Calculated values of electron affinity and band gap across films with (11-20) faces

We compute the electron affinity and band gap of 12 films with (11-20) faces with vdW-DF-cx, using SIESTA 5.4.2, and collect the results in the table below. All calculations use structures that we first relax with PBEsol.

| crystal | crystal structure | film | electron affinity (eV) | band gap (eV) |
|---|---|---|---|---|
| In5SbP4(11-20) | R3m | 6.4 Å | 4.48 | 0.49 |
| Ga2PN(11-20) | R3m | 5.3 Å | 4.39 | 0.70 |
| Al3As2P(11-20) | P3m1 | 9.9 Å | 4.53 | 0.81 |
| Mg3P2(11-20) | P-3m1 | 8.3 Å | 3.18 | 1.04 |
| Al2AsP(11-20) | R3m | 15.8 Å | 4.33 | 1.04 |
| B2PN(11-20) | R3m | 5.8 Å | 4.25 | 1.14 |
| MgS2(11-20) | R-3m | 7.9 Å | 3.97 | 1.17 |
| CdPbSeS(11-20) | R3m | 8.2 Å | 3.54 | 1.30 |
| GaBSbN(11-20) | P3m1 | 3.4 Å | 3.15 | 1.51 |
| AlAuTe2(11-20) | R3m | 4.5 Å | 3.34 | 1.99 |
| LiAlS2(11-20) | R3m | 7.5 Å | 3.54 | 2.49 |
| LiNbO3(11-20) | R3c | 10.3 Å | 3.85 | 3.04 |

The largest electron affinity belongs to Al3As2P(11-20) (4.53 eV) and the smallest electron affinity to GaBSbN(11-20) (3.15 eV). The band gap and the electron affinity run in opposite directions: where the band gap is larger, the electron affinity is usually smaller.

The trend does not hold for LiNbO3(11-20) and Mg3P2(11-20). Although the band gap of LiNbO3(11-20) is larger (3.04 eV against 1.04 eV), its electron affinity is larger (3.85 eV against 3.18 eV). LiAlS2(11-20) and GaBSbN(11-20) form another exception. LiAlS2(11-20) has the larger band gap (2.49 eV versus 1.51 eV), yet its electron affinity is larger (3.54 eV versus 3.15 eV). We split the table into the 6 crystals that contain phosphorus and the others. Their mean electron affinity is 4.19 eV and 3.56 eV, respectively.